This table contains electron affinity, ionisation energy and minimum direct gap of 11 sheets that contain oxygen, computed at the rVV10 level with the unnamed code.

| crystal | form | electron affinity (eV) | ionisation energy (eV) | minimum direct gap (eV) |
|---|---|---|---|---|
| HfW2O8 | single layer | 5.24 | 9.005 | 3.85 |
| PbSeO3 | single layer | 2.58 | 6.095 | 3.68 |
| MgH2O2 | 2 layers | 1.24 | 4.636 | 3.39 |
| MoO3 | 3 layers | 6.75 | 8.554 | 2.66 |
| SnO | 2 layers | 3.22 | 5.315 | 2.46 |
| TiGeO3 | 2 layers | 3.91 | 5.532 | 1.96 |
| Sn2O3 | 2 layers | 3.95 | 5.292 | 1.94 |
| AgNO2 | single layer | 5.33 | 6.504 | 1.80 |
| MgMn2O8 | 3 layers | 6.91 | 8.492 | 1.59 |
| Tl2O | single layer | 4.00 | 4.962 | 0.96 |
| CoAuH4O4 | 2 layers | 3.29 | 3.619 | 0.81 |

At the top of the range in ionisation energy stands HfW2O8 with 9.005 eV. At the bottom stands CoAuH4O4 with 3.619 eV. Crystals with a larger electron affinity mostly have a higher ionisation energy as well. One exception is given by Tl2O and PbSeO3, with values of electron affinity of 4.00 eV and 2.58 eV and values of ionisation energy of 4.962 eV and 6.095 eV. Here the crystal with the larger electron affinity, Tl2O, has the lower ionisation energy. The crystals HfW2O8 and AgNO2 have nearly the same electron affinity (5.24 eV and 5.33 eV) but clearly different values of ionisation energy (9.005 eV and 6.504 eV).